The table lists the maximum gap near the Fermi level, distance to the site's neighbours and change in volume per atom of 12 point defects in crystals that contain aluminium, all calculated with PBE in CP2K.

| crystal | crystal structure | defect | max. gap near the Fermi level (eV) | mean distance to neighbours (Å) | change in volume (%) |
|---|---|---|---|---|---|
| AlInCdO4 | R3m | Sn-doped, cell of 28 atoms | 0.516 | 2.081 | 4.390 |
| Al2SbAs | R3m | Pb-doped, cell of 28 atoms | 0.251 | 2.884 | 2.790 |
| Al2AsP | P-4m2 | Sn-doped, cell of 32 atoms | 0.732 | 2.614 | 1.840 |
| AlP | wurtzite | 5.56% Sn | 1.476 | 2.602 | 1.720 |
| AlGa4P5 | I-4m2 | 10% Ge | 1.158 | 2.479 | 1.681 |
| Al2Ga2SiO8 | C2/m | Ge-doped, cell of 26 atoms | 2.194 | 1.922 | 1.613 |
| Al4SbAs3 | Pmm2 | Bi-doped, cell of 32 atoms | 0.826 | 2.702 | 0.554 |
| Al2GaN3 | P6_3mc | 4.17% C | 2.465 | 1.966 | 0.516 |
| Al4AsP3 | P-4m2 | 12.5% Ge, +1.5% biaxial strain in the (001) plane | 1.160 | 2.508 | 0.494 |
| Al3Ga2As3P2 | Cm | 16.7% Si | 1.165 | 2.406 | -0.070 |
| AlInP2 | P3m1 | 25% Zn | 1.309 | 2.419 | -0.454 |
| ScAlGa2N4 | P-42m | Si-doped, cell of 32 atoms | 2.360 | 1.798 | -0.632 |

No crystal in the table had a maximum gap near the Fermi level above that of Al2GaN3 with 4.17% C, which was 2.465 eV, or below that of Pb-doped Al2SbAs, which was 0.251 eV. In most cases, a larger maximum gap near the Fermi level went with a smaller distance to the site's neighbours.

AlP with 5.56% Sn and Sn-doped AlInCdO4 went against this. With a maximum gap near the Fermi level of 1.476 eV, AlP with 5.56% Sn exceeded Sn-doped AlInCdO4, at 0.516 eV, yet the distance to the site's neighbours of AlP with 5.56% Sn was 2.602 Å and thus larger than the 2.081 Å of Sn-doped AlInCdO4. A mean maximum gap near the Fermi level of 1.868 eV was found for the 5 crystals that contain gallium, compared with 0.896 eV for the remaining ones.